**Density of states near the Fermi level and maximum atomic spin moment of crystals that contain oxygen**

For 12 crystals that contain oxygen, the table gives the density of states near the Fermi level and maximum atomic spin moment as calculated with r2SCAN. The calculations were run in the unnamed code. Unlike the other columns, the mean atomic mass was not calculated but taken from the formula.

```
crystal           structure  DOS within 0.2 eV of the Fermi level (states/eV per atom)  max. spin moment of an atom (μB)  mean atomic mass (u)
HfTiNbO6               Imm2                                                        0.5                              0.43                 46.14
CaIr2O6               P-31m                                                        0.5                              0.92                 57.83
CaRh2O6               P-31m                                                        0.5                              0.90                 37.99
Ca2CuOsO6             Fm-3m                                                        0.4                              0.96                 42.99
KLaCr2O6             P4/mmm                                                        0.4                              1.65                 37.80
YFeO3      cubic perovskite                                                        0.3                              3.12                 38.55
NaCa2OsO6             Fm-3m                                                        0.3                              0.44                 38.94
NbRuO4                I-4m2                                                        0.3                              0.63                 43.00
BaYFe2O5             P4/mmm                                                        0.2                              3.75                 46.44
LaFeO3                 R-3c                                                        0.2                              3.91                 48.55
LaCoO3                 R-3c                                                        0.2                              1.78                 49.17
Sr2TiFeO6             Fm-3m                                                        0.1                              3.26                 37.49
```

As a rule, a higher density of states near the Fermi level goes with a smaller maximum atomic spin moment in this table, with some exceptions. CaIr2O6 and NaCa2OsO6 go against this. The density of states near the Fermi level of CaIr2O6 is higher (0.5 states/eV per atom against 0.3 states/eV per atom), but its maximum atomic spin moment is larger than that of NaCa2OsO6 (0.92 μB against 0.44 μB). Of all the crystals here, LaFeO3 has the largest maximum atomic spin moment (3.91 μB), while HfTiNbO6 has the smallest (0.43 μB).